**Table of calculated Debye temperature, Young's modulus, longitudinal speed of sound and formation energy for crystals of space group Amm2**

Listed below are the Debye temperature, Young's modulus, longitudinal speed of sound and formation energy of 12 crystals of space group Amm2, as calculated with MACE-MPA-0+D3(BJ) using MACE 0.3.16.

\begin{tabular}{lrrrr}
\hline
crystal & elastic Debye temperature (K) & Young's modulus (GPa) & longitudinal speed of sound (km/s) & formation energy (eV/atom) \\
\hline
K2PtI3Br & 125 & 18.15 & 2.187 & -1.20 \\
HfTiPb2O6 & 328 & 131.30 & 4.634 & -2.65 \\
Zn3CdO4 & 290 & 66.55 & 5.000 & -1.41 \\
MgZn2CdO4 & 306 & 65.96 & 5.156 & -1.73 \\
Mg2ZnCdO4 & 335 & 69.22 & 5.512 & -2.05 \\
CaZn3O4 & 314 & 63.83 & 5.520 & -1.89 \\
Ga4AsP3 & 367 & 105.92 & 5.573 & -0.39 \\
Ba3HfTi2O9 & 491 & 209.37 & 6.032 & -3.42 \\
Sr2ZrSnO6 & 461 & 166.12 & 6.337 & -2.95 \\
Sr2HfTiO6 & 521 & 217.48 & 6.463 & -3.49 \\
Sr2ZrTiO6 & 483 & 157.08 & 6.524 & -3.39 \\
HfTiAl4O10 & 656 & 234.06 & 7.933 & -3.30 \\
\hline
\end{tabular}

- The Debye temperatures and longitudinal speeds of sound in the table are broadly correlated: crystals with a higher Debye temperature mostly show a higher longitudinal speed of sound.
- One deviation from the trend is found when HfTiPb2O6 is compared with MgZn2CdO4: with a higher Debye temperature (328 K against 306 K), HfTiPb2O6 nevertheless has a longitudinal speed of sound that is lower (4.634 km/s against 5.156 km/s).
- The mean longitudinal speed of sound amounts to 6.317 km/s for the 5 crystals that contain titanium and to 5.041 km/s for all other crystals in the table.